# The formation energy and mean nearest-neighbour distance of crystals of three elements

For 9 crystals of three elements, the formation energy and mean nearest-neighbour distance come from calculations with PET-OMat-S in UPET. The table collects them.

```
crystal	structure	formation energy (eV/atom)	mean nearest-neighbour distance (Å)
HfTi5Ge4	P4/m	-0.65	2.621
TaVC2	I4_1/amd	-0.52	2.148
AlCu2Sn3	Fmm2	0.04	2.763
VW2N3	P-6m2	-0.60	2.149
NbSiBi	P4/nmm	-0.18	2.760
Pt2NCl	P-4m2	0.30	2.149
B2SbN	P3m1	0.77	1.786
Ta2AsP	Imm2	-0.72	2.558
CuBiTe2	P3m1	0.00	2.732
```

The formation energy is highest for B2SbN (0.77 eV/atom) and lowest for Ta2AsP (-0.72 eV/atom). Across these crystals, the formation energy says little about the mean nearest-neighbour distance. The mean formation energy is 0.16 eV/atom for the 3 crystals that contain nitrogen, and -0.34 eV/atom for the others.